### Density, minimum optical phonon frequency and volume per atom in crystals of space group I4mm

None of the numbers in this table were measured. They are the density, minimum optical phonon frequency and volume per atom of 7 crystals of space group I4mm, computed with PBEsol in the unnamed plane-wave code.

```
crystal    density (g/cm³)  min. optical phonon at Γ (cm⁻¹)  volume per atom (Å³)
Al3NiRu                6.1                              156                 13.02
Tl2SiI5Br              6.2                              -27                 34.28
SrCuGe3                6.3                               95                 19.50
SrAgGe3                6.4                               72                 21.41
BaPtSi3                7.2                              117                 19.17
SrAuGe3                7.9                               70                 21.25
HfWSi                 13.2                              135                 16.41
```

There is a general tendency in the table for a higher minimum optical phonon frequency to go along with a smaller volume per atom. One exception is SrAgGe3. Its minimum optical phonon frequency of 72 cm⁻¹ is higher than the 70 cm⁻¹ of SrAuGe3, but its volume per atom, at 21.41 Å³, is larger than that of SrAuGe3, at 21.25 Å³.

The minimum optical phonon frequency ranges from -27 cm⁻¹ for Tl2SiI5Br up to 156 cm⁻¹ for Al3NiRu. In the series SrCuGe3 95 cm⁻¹, SrAgGe3 72 cm⁻¹, SrAuGe3 70 cm⁻¹, only one element changes, moving down a group of the periodic table, and the minimum optical phonon frequency falls at every step. The table gives the phonon frequencies of the structure. Where a frequency appears with a minus sign, it is in fact imaginary, and the structure in this form is unstable.